## Worked example with crystals of 5 elements and their band gap and formation energy

Each row of the table below is one of 11 crystals of 5 elements. The columns give the band gap and formation energy, which we calculated with PBE in GPAW.

| crystal | band gap (eV) | formation energy (eV/atom) |
|---|---|---|
| AlGaIn2Sb3As (Cm) | 0.00 | -0.15 |
| Ti2TaNbAl4Ru8 (I4/mmm) | 0.00 | -0.71 |
| Ti4Ta2NbVSi8 (Cmmm) | 0.00 | -0.41 |
| ScHfV2Al4Sb4 (C222) | 0.00 | -0.16 |
| Al2Ga2InSb2As3 (Cm) | 0.25 | -0.27 |
| LaMgTlMoO6 (F-43m) | 1.11 | -2.24 |
| MgZnCdS2O (Cmc2_1) | 1.16 | -1.19 |
| Mg5ZnHg2Se4S4 (P1) | 1.42 | -0.97 |
| Zn3WPb3Sb2O14 (P321) | 2.40 | -1.41 |
| Al4Si2GeSnO14 (Cm) | 3.01 | -2.45 |
| SrZrSnPbO6 (I-4) | 3.31 | -2.35 |

As a rule, a higher formation energy went along with a smaller band gap in this table. The rule was a tendency, and it had exceptions. The trend breaks for Al2Ga2InSb2As3 and Ti2TaNbAl4Ru8. Although the formation energy of Al2Ga2InSb2As3 is higher (-0.27 eV/atom, compared with -0.71 eV/atom for Ti2TaNbAl4Ru8), the band gap of Al2Ga2InSb2As3 is larger (0.25 eV, compared with 0.00 eV). A second case that broke the pattern involved Mg5ZnHg2Se4S4 and LaMgTlMoO6. For Mg5ZnHg2Se4S4 we obtained a formation energy of -0.97 eV/atom and a band gap of 1.42 eV, and for LaMgTlMoO6 a formation energy of -2.24 eV/atom and a band gap of 1.11 eV. So Mg5ZnHg2Se4S4 had the higher formation energy, but its band gap was larger. The 5 crystals that contain oxygen had a mean band gap of 2.20 eV. For the other crystals the mean was 0.28 eV.